For this part of the report we calculated the minimum direct gap and ionisation energy of 11 films with (100) faces using optB88-vdW in CP2K, and the results are collected in the table. The geometries were relaxed first, using PBE, and then kept fixed for these calculations.

| crystal | crystal structure | film | minimum direct gap (eV) | ionisation energy (eV) |
|---|---|---|---|---|
| ZrHfO4(100) | I-4m2 | 8.0 Å | 4.35 | 6.99 |
| Cd2SnF6(100) | I4/mmm | 5.9 Å | 2.29 | 6.14 |
| Cd4PbSe5(100) | Imm2 | 4.4 Å | 2.05 | 5.79 |
| ZnAg2SiSe4(100) | I-4 | 6.0 Å | 1.76 | 5.67 |
| ZnGeN2(100) | Pna2_1 | 5.5 Å | 1.53 | 5.91 |
| SrZnPF(100) | – | 8 Å, Zn at the surface | 1.20 | 4.07 |
| SiGe4(100) | C2/m | 17.4 Å, H-capped | 0.85 | 4.24 |
| Sr2MgZnP2F2(100) | – | 8 Å, Mg at the surface | 0.72 | 3.73 |
| Sr2ZnCdP2F2(100) | – | 8 Å, Cd at the surface | 0.43 | 3.73 |
| Pt3Ge2(100) | Cmcm | 3.5 Å | 0.22 | 5.24 |
| Na6PbO5(100) | I4mm | 7.8 Å | 0.17 | 3.92 |

In general, the ionisation energy and the minimum direct gap go up together, although not in every case. One case that goes against this is Pt3Ge2(100) compared with SrZnPF(100). With an ionisation energy of 5.24 eV against 4.07 eV, Pt3Ge2(100) has the higher ionisation energy, but its minimum direct gap of 0.22 eV is smaller than the 1.20 eV of SrZnPF(100). The largest minimum direct gap we found belongs to ZrHfO4(100), at 4.35 eV. The smallest belongs to Na6PbO5(100), at 0.17 eV.